Calculated gap between filled and empty levels and maximum atomic spin moment of point defects in crystals that contain sulfur

This table holds the gap between filled and empty levels and maximum atomic spin moment of 8 point defects in crystals that contain sulfur. All values were computed in VASP at the rVV10 level.

```
crystal   crystal structure                                          defect  gap between filled and empty levels (eV)  max. spin moment of an atom (μB)
NiPS3                  C2/m                    Ni vacancy, cell of 29 atoms                                     0.000                             1.118
CoC2S2N2               C2/m                     S vacancy, cell of 27 atoms                                     0.000                             0.893
WS2                P6_3/mmc                      Fe-doped, cell of 24 atoms                                     0.000                             1.776
WMoSe3S              Pmn2_1                      Fe-doped, cell of 24 atoms                                     0.000                             2.029
S                      P3_2        far pair of Co dopants, cell of 27 atoms                                     0.114                             1.469
GeSnS3               P2_1/c                      Br-doped, cell of 40 atoms                                     0.157                             0.193
MnSbS3                  R-3                     S vacancy, cell of 29 atoms                                     0.211                             3.274
ZrS3                 P2_1/m  12.5% V, +2% biaxial strain in the (001) plane                                     0.825                             1.095
```

The maximum atomic spin moments do not follow the gaps between filled and empty levels in any clear way in these data.